Log entry, films with (100) faces: surface energy, work function and density of states near the Fermi level

This table holds the surface energy, work function and density of states near the Fermi level for 12 films with (100) faces. None of it is measured: the numbers were computed with r2SCAN, using GPAW 26.7.0.

| crystal | crystal structure | film | surface energy (J/m²) | work function (eV) | DOS within 0.2 eV of the Fermi level (states/eV per atom) |
|---|---|---|---|---|---|
| TiAl(100) | P4/nmm | 9.8 Å | 1.793 | 3.5 | 0.875 |
| ZrCuSiAs(100) | P4/nmm | 5.5 Å | 1.861 | 4.7 | 0.761 |
| TaW2Mo2(100) | C2/m | 12.9 Å | 3.638 | 4.3 | 0.646 |
| IrW(100) | Pmma | 13.3 Å | 2.787 | 5.0 | 0.636 |
| Nb2C(100) | Pnma | 10.9 Å | 3.284 | 3.3 | 0.598 |
| TaWMoSi6(100) | Fmm2 | 4.6 Å | 2.188 | 4.5 | 0.548 |
| HfSi(100) | Pnma | 10.3 Å | 2.609 | 2.7 | 0.477 |
| CaN2(100) | I4/mmm | 3.5 Å | 0.701 | 2.8 | 0.477 |
| AlCu3(100) | Pmmn | 6.3 Å | 1.477 | 4.8 | 0.401 |
| NiSi(100) | Pmmn | 5.9 Å | 1.604 | 5.0 | 0.337 |
| Si7C(100) | C2/m | 11.2 Å | −0.312 | 4.5 | 0.327 |
| HfNbO4(100) | P-42_1m | 7.2 Å | 1.163 | 3.9 | 0.295 |

Knowing the density of states near the Fermi level of a crystal here does not tell you much about its work function.